**Computed formation energy, Poisson's ratio and Debye temperature across crystals of space group P4/mmm**

The formation energy, Poisson's ratio and Debye temperature of 8 crystals of space group P4/mmm follow, all computed in CP2K with rev-vdW-DF2.

```
crystal,formation energy (eV/atom),Poisson's ratio,elastic Debye temperature (K)
LaSnPb2,-0.47,0.32,156.4
K3BaSe2I,-1.43,0.28,173.1
K3BaSe2Br,-1.53,0.27,186.3
K3BaSe2Cl,-1.58,0.27,198.4
Sn2TeS,-0.36,0.25,234.8
HfTaGe2,-0.24,0.30,292.1
ZrNbCN,-1.16,0.23,712.9
ZrTiC2,-0.89,0.21,783.3
```

The highest Debye temperature belongs to ZrTiC2 (783.3 K), the lowest to LaSnPb2 (156.4 K). Sorting by Debye temperature roughly reverses the order by Poisson's ratio: the higher the Debye temperature, the lower the Poisson's ratio, on the whole. Not every pair follows the rule. The Debye temperature of HfTaGe2 is higher than that of K3BaSe2Br, 292.1 K against 186.3 K, yet its Poisson's ratio, 0.30, is higher than that of K3BaSe2Br, 0.27. The series K3BaSe2Cl 198.4 K, K3BaSe2Br 186.3 K, K3BaSe2I 173.1 K shows the Debye temperature decreasing steadily down the group. Averaged over the 3 crystals that contain selenium, the Debye temperature is 185.9 K. The others average 435.9 K.

Calculations like these leave open whether each crystal can actually be made. Some are purely hypothetical.